Data on crystals that contain aluminium: formation energy and effective electron mass

Listed here are 17 crystals that contain aluminium together with their formation energy and effective electron mass, which were computed with r2SCAN+D3(BJ)-ATM using the unnamed code.

```
crystal           structure  formation energy (eV/atom)  electron mass (mₑ)
BaZrAl2O6               R32                      -3.196               1.590
BaTiAl2O6               R32                      -2.976               1.083
AlI3O9                 P6_3                      -0.980               0.803
LaAl2BiO6            P4/mmm                      -2.952               0.439
LaAl2BiO6               R32                      -2.972               0.327
Al5SbAs4               Imm2                      -0.517               0.321
ZnAlNO               Pca2_1                      -1.706               0.307
YSc2AlN4                 Cm                      -1.853               0.303
Sc3Al3Ga3In2BN12         P3                      -1.059               0.270
AlInCdO4                R3m                      -2.147               0.267
Sc3Al3Ga2In3BN12         P3                      -0.984               0.250
ScAlIn2N4                C2                      -0.786               0.231
Al3Sb2As               P3m1                      -0.314               0.214
ScAlIn2N4              Fmmm                      -0.792               0.184
Al2GaIn2N5              R3m                      -0.732               0.160
Zn3Al3SbAs2Se3           Cm                      -0.647               0.148
AlGa5In2As8           I-4m2                      -0.429               0.054
```

There is a general tendency for the formation energy to be lower in crystals whose effective electron mass is larger. The tendency does not hold for every pair. AlI3O9 has the larger effective electron mass (0.803 mₑ against 0.267 mₑ for AlInCdO4), yet its formation energy of -0.980 eV/atom is higher than that of AlInCdO4, at -2.147 eV/atom. Similar effective electron masses, 0.327 mₑ for LaAl2BiO6 (R32) and 0.321 mₑ for Al5SbAs4, go here with distinctly different formation energies, -2.972 eV/atom and -0.517 eV/atom. The effective electron mass ranges from 0.054 mₑ for AlGa5In2As8 up to 1.590 mₑ for BaZrAl2O6.

The calculations do not establish that each of these crystals can be made, and some of them have so far existed only on paper.